A survey of crystals of space group Pmc2_1 that contain nitrogen by calculated formation energy and lattice parameter a

The table below collects the calculated formation energy and lattice parameter a of 14 crystals of space group Pmc2_1 that contain nitrogen, obtained with PBEsol in Quantum ESPRESSO.

| crystal | formation energy (eV/atom) | a (Å) |
|---|---|---|
| In2PN | -0.029 | 3.8234 |
| YGaN2 | -1.027 | 3.5054 |
| Ga2PN | -0.342 | 3.5031 |
| Al2PN | -0.859 | 3.4725 |
| AlBSbN | -0.190 | 3.4677 |
| ScAlN2 | -1.602 | 3.3986 |
| InBPN | -0.158 | 3.3626 |
| ScGaN2 | -1.159 | 3.3517 |
| GaInN2 | -0.297 | 3.3354 |
| AlBAsN | -0.465 | 3.3315 |
| GaBPN | -0.374 | 3.2228 |
| AlBPN | -0.632 | 3.2216 |
| GaAlN2 | -1.050 | 3.1485 |
| B2PN | -0.462 | 2.8683 |

Judging from this table, the formation energy says little about the lattice parameter a.